The table lists 10 films with (110) faces. For each, it gives the minimum direct gap, electron affinity and ionisation energy. All values were calculated with WC in PySCF. The crystal structures were relaxed beforehand with PBEsol.

```
crystal        crystal structure                     film  minimum direct gap (eV)  electron affinity (eV)  ionisation energy (eV)
CsCl(110)              CsCl type                    8.6 Å                      4.4                    0.93                     5.4
Rb2IBr(110)               P4/mmm                   17.7 Å                      4.0                    1.73                     5.8
CsKSe(110)          half-Heusler                   11.3 Å                      1.8                    1.44                     3.1
SiGe(110)            zinc blende          5.9 Å, H-capped                      1.5                    2.96                     4.4
CuCl(110)                      –   9 Å, Cl at the surface                      1.1                    4.07                     5.2
AlCuTe2(110)               I-42d                    8.5 Å                      1.1                    3.89                     4.7
Pb5TeSe4(110)               C2/m                    8.2 Å                      0.9                    3.77                     4.6
Cu5I2Cl3(110)                  –    9 Å, I at the surface                      0.8                    3.64                     4.5
HgS(110)                       –   12 Å, S at the surface                      0.5                    5.07                     5.5
Hg3SeS2(110)                   –  12 Å, Se at the surface                      0.4                    4.91                     5.3
```

A larger electron affinity mostly goes with a smaller minimum direct gap. The link is not strict. CuCl(110) and Cu5I2Cl3(110) break this trend. CuCl(110) has the larger electron affinity of the two, 4.07 eV against 3.64 eV. Yet its minimum direct gap is larger: 1.1 eV against 0.8 eV. The top value of the electron affinity belongs to HgS(110): 5.07 eV. The bottom value belongs to CsCl(110): 0.93 eV.